### Crystals of space group I4/mmm that contain germanium compared by elastic constant C11, elastic constant C33, Young's modulus and mean nearest-neighbour distance

None of the numbers in this table were measured. They are the elastic constant C11, elastic constant C33, Young's modulus and mean nearest-neighbour distance of 9 crystals of space group I4/mmm that contain germanium, computed with PET-OMat-S in UPET 0.3.1.

| crystal | C11 (GPa) | C33 (GPa) | Young's modulus (GPa) | mean nearest-neighbour distance (Å) |
|---|---|---|---|---|
| WGe2 | 292 | 377 | 295.9 | 2.70 |
| HfTaGe | 219 | 322 | 189.0 | 2.75 |
| Pt8Si3Ge | 351 | 231 | 159.1 | 2.49 |
| Pt8SiGe3 | 336 | 223 | 151.4 | 2.51 |
| GdV2Ge2 | 133 | 219 | 127.3 | 2.64 |
| Ga2Fe9Ge | 237 | 122 | 119.1 | 2.48 |
| TaNbGe | 188 | 303 | 92.9 | 2.68 |
| CoNi2Ge6 | 159 | 170 | 86.7 | 2.46 |
| Mg8SiGe2Sn | 94 | 93 | 83.6 | 2.79 |

There is a general tendency in the table for a higher elastic constant C33 to go along with a higher Young's modulus. Compare TaNbGe and Pt8SiGe3: the elastic constant C33 is higher for TaNbGe (303 GPa, against 223 GPa), while the Young's modulus is lower (92.9 GPa, against 151.4 GPa). The highest elastic constant C33 belongs to WGe2 (377 GPa), while Mg8SiGe2Sn has the lowest (93 GPa).